**Calculated minimum optical phonon frequency and Fermi velocity of crystals that contain gold**

The following table gives minimum optical phonon frequency and Fermi velocity for each of 6 crystals that contain gold, as calculated at the revPBE level in SIESTA 5.4.2.

| crystal | structure | min. optical phonon at Γ (cm⁻¹) | mean Fermi velocity (×10⁵ m/s) |
|---|---|---|---|
| LaMgAlAu | F-43m | 76 | 6.7 |
| Hf2Au | I4/mmm | 87 | 4.9 |
| ScAu2 | I4/mmm | 96 | 5.7 |
| HfAu2 | I4/mmm | 101 | 3.1 |
| AuPd3 | Cu3Au type | 109 | 2.8 |
| Li3Au | Fm-3m | 171 | 7.3 |

Of all entries, LaMgAlAu shows the lowest minimum optical phonon frequency, 76 cm⁻¹, and Li3Au the highest, 171 cm⁻¹. No clear connection between the minimum optical phonon frequency and the Fermi velocity can be seen in these data.